For 10 crystals of three elements, we calculated the minimum direct gaps with PBE, using FLEUR. The results are collected in the table. The structures used here come from an earlier relaxation with r2SCAN, not with the method of the present calculations. The mean atomic mass in the table is not a result of the calculations. It follows directly from the chemical formula.

| crystal | minimum direct gap (eV) | mean atomic mass (u) |
|---|---|---|
| CdPbTe2 (I4/mcm) | 0.417 | 144 |
| NaAuTe4 (P2/c) | 0.893 | 122 |
| Zn2CdTe3 (C222_1) | 0.971 | 104 |
| Rb2PbCl6 (Fm-3m) | 1.257 | 66 |
| HfTi3O8 (Cmmm) | 2.102 | 38 |
| ScNbO4 (P-4m2) | 2.199 | 34 |
| KNbO3 (R3m) | 3.237 | 36 |
| Sr2SnO4 (I4/mmm) | 3.250 | 51 |
| Al3InO6 (R3) | 3.856 | 29 |
| LuAlO3 (P6_3/mmc) | 3.919 | 50 |

With 3.919 eV, the minimum direct gap of LuAlO3 is the largest in this table. The minimum direct gap of CdPbTe2, 0.417 eV, is the smallest. Crystals with a higher mean atomic mass tend to have a smaller minimum direct gap. LuAlO3 and ScNbO4 go against this tendency. The mean atomic mass is 50 u for LuAlO3 and 34 u for ScNbO4, so it is higher for LuAlO3, but the minimum direct gap of LuAlO3 is larger: 3.919 eV compared with 2.199 eV. On average, the minimum direct gap is 3.094 eV for the 6 crystals that contain oxygen. For the remaining crystals it is 0.884 eV.